Table of maximum gap near the Fermi level and maximum shift of a host atom for point defects in crystals that contain sulfur

Listed below are 16 point defects in crystals that contain sulfur with their maximum gap near the Fermi level and maximum shift of a host atom. The values were calculated in the unnamed plane-wave code at the r2SCAN+D3(BJ) level.

| crystal | crystal structure | defect | max. gap near the Fermi level (eV) | max. shift of a host atom (Å) |
|---|---|---|---|---|
| WMo3S8 | Pmm2 | S vacancy (site 4 of 4), cell of 23 atoms | 0.253 | 0.0 |
| MoSeS | Pnma | S vacancy, cell of 23 atoms | 0.287 | 0.1 |
| TiS3 | P2_1/m | Ti vacancy, cell of 31 atoms | 0.331 | 0.2 |
| WSeS | Pm | Se vacancy (site 2 of 4), cell of 23 atoms | 0.381 | 0.1 |
| WMoSe2S2 | Pm | S vacancy (site 2 of 4), cell of 23 atoms | 0.544 | 0.1 |
| Mo2SeS3 | Pm | S vacancy (site 1 of 3), cell of 35 atoms | 0.557 | 0.1 |
| SbAsS3 | C2/m | S-on-As antisite, cell of 30 atoms | 0.614 | 0.8 |
| In8TeSe6S | P3m1 | S-on-Se antisite (site 4 of 6), cell of 48 atoms | 0.707 | 0.1 |
| LuHS | P4/nmm | H interstitial, cell of 25 atoms | 0.732 | 0.1 |
| Mo2SBr2 | Cmcm | O interstitial, cell of 31 atoms | 1.097 | 1.0 |
| In6Se5S | Cm | In vacancy (site 2 of 6), cell of 35 atoms | 1.199 | 1.4 |
| GaInSeS | P-6m2 | In-on-Ga antisite, cell of 32 atoms | 1.229 | 0.2 |
| Hf3Se5S | Cm | Se vacancy (site 2 of 5), cell of 26 atoms | 1.270 | 0.3 |
| Ga8Se5S3 | P3m1 | Ga interstitial, cell of 49 atoms | 1.347 | 0.3 |
| RbInS2 | I4/mcm | In interstitial, cell of 33 atoms | 1.459 | 1.4 |
| Ga3InS4 | P3m1 | O interstitial, cell of 33 atoms | 1.879 | 0.5 |

No crystal in the table had a maximum gap near the Fermi level above that of the O interstitial in Ga3InS4, which was 1.879 eV, or below that of the S vacancy in WMo3S8, which was 0.253 eV. In most cases, a larger maximum shift of a host atom went with a larger maximum gap near the Fermi level.

The tendency did not hold for the S-on-As antisite in SbAsS3 and the In-on-Ga antisite in GaInSeS. The S-on-As antisite in SbAsS3 had a maximum shift of a host atom of 0.8 Å and a maximum gap near the Fermi level of 0.614 eV, while the In-on-Ga antisite in GaInSeS had 0.2 Å and 1.229 eV, so the larger maximum shift of a host atom came with the smaller maximum gap near the Fermi level. The 3 crystals that contain gallium had a mean maximum gap near the Fermi level of 1.485 eV, the others one of 0.725 eV.